Computed density, formation energy and mean nearest-neighbour distance for crystals of space group P-4m2

The table reports density, formation energy and mean nearest-neighbour distance for 12 crystals of space group P-4m2. These values were not measured but calculated, with PBE+D3 in CP2K. The column of mean atomic masses is given by the formula of each crystal rather than by the calculations.

\begin{tabular}{lrrrr}
\hline
crystal & mean atomic mass (u) & density (g/cm³) & formation energy (eV/atom) & mean nearest-neighbour distance (Å) \\
\hline
In2SbAs & 106.58 & 5.449 & -0.174 & 2.734 \\
GaIn3Sb2As2 & 100.94 & 5.415 & -0.176 & 2.683 \\
Ga2SbAs & 84.03 & 5.260 & -0.238 & 2.552 \\
CdSnN2 & 64.78 & 6.671 & 0.238 & 2.153 \\
AlGaIn2Sb4 & 101.67 & 5.157 & -0.129 & 2.740 \\
LiAlCl4 & 29.29 & 2.417 & -1.447 & 2.339 \\
ZnSnN2 & 53.03 & 6.312 & 0.007 & 2.076 \\
In2SbP & 95.59 & 5.149 & -0.152 & 2.673 \\
Mg2CdAs2 & 62.17 & 4.713 & -0.380 & 2.702 \\
Mg4Te3Se & 69.87 & 3.629 & -0.910 & 2.732 \\
AlGaIn2As4 & 78.25 & 4.994 & -0.310 & 2.533 \\
Al2SbAs & 62.66 & 3.941 & -0.303 & 2.549 \\
\hline
\end{tabular}

Values of the formation energy range from -1.447 eV/atom for LiAlCl4 to 0.238 eV/atom for CdSnN2. In most cases, the density is higher where the formation energy is higher. Counter to the trend, AlGaIn2Sb4 shows a density of 5.157 g/cm³, which is lower than the 5.449 g/cm³ found for In2SbAs, even though AlGaIn2Sb4 has the higher formation energy (-0.129 eV/atom against -0.174 eV/atom). A further exception is given by In2SbP and GaIn3Sb2As2: In2SbP has the higher formation energy (-0.152 eV/atom against -0.176 eV/atom), yet its density of 5.149 g/cm³ is lower than that of GaIn3Sb2As2 (5.415 g/cm³).